## Calculated mean nearest-neighbour distance, band gap and effective electron mass of crystals of four elements

Calculations with r2SCAN in VASP 6.6.1 provide the mean nearest-neighbour distance, band gap and effective electron mass of 13 crystals of four elements, which are set out in the table below.

```
crystal              mean nearest-neighbour distance (Å)  band gap (eV)  electron mass (mₑ)
Al2GaSb2As (Imm2)                                   2.54            0.8                0.17
AlCd2CuSe4 (I-4)                                    2.47            0.9                0.11
Mg2SiPbP4 (I-4)                                     2.37            1.1                0.36
Y2ScInN4 (P4mm)                                     2.29            0.9                0.29
Sr2Zr3SnO9 (P4/mmm)                                 2.24            3.2                0.86
K2TeOF4 (Cmcm)                                      2.17            5.4                1.60
Ba3Ta2ZnO9 (P-3m1)                                  2.17            3.9                0.84
Ba3HfTi2O9 (P-3m1)                                  2.17            2.6                0.70
Sr4ZrTi3O12 (Pmmm)                                  2.11            2.5                0.68
ZrSn2Pb3O9 (Amm2)                                   2.11            3.1                0.46
Sc2Al2InN5 (C2/c)                                   2.10            2.0                0.48
ZrHfGe2O6 (Amm2)                                    1.94            2.8                0.56
CsP2H5O8 (P-1)                                      1.32            6.4                0.50
```

In most cases, a crystal whose band gap is larger than that of another also has the larger effective electron mass of the two, though some pairs depart from this pattern. ZrSn2Pb3O9 runs against this tendency: its band gap of 3.1 eV is larger than that of Sr4ZrTi3O12 (2.5 eV), yet its effective electron mass, 0.46 mₑ, is smaller than the 0.68 mₑ found for Sr4ZrTi3O12. A further exception is found for CsP2H5O8 and Sr2Zr3SnO9. Of the two, CsP2H5O8 has the larger band gap (6.4 eV against 3.2 eV), yet its effective electron mass of 0.50 mₑ is smaller than the 0.86 mₑ of Sr2Zr3SnO9. Within this set, K2TeOF4 has the largest effective electron mass, at 1.60 mₑ, whereas AlCd2CuSe4 has the smallest effective electron mass, at 0.11 mₑ. Averaging the effective electron mass separately gives 0.78 mₑ for the 8 crystals that contain oxygen and 0.28 mₑ for the rest of the table. It should be kept in mind that such calculations do not establish whether every one of these crystals can be synthesised, and some are known only as hypothetical structures.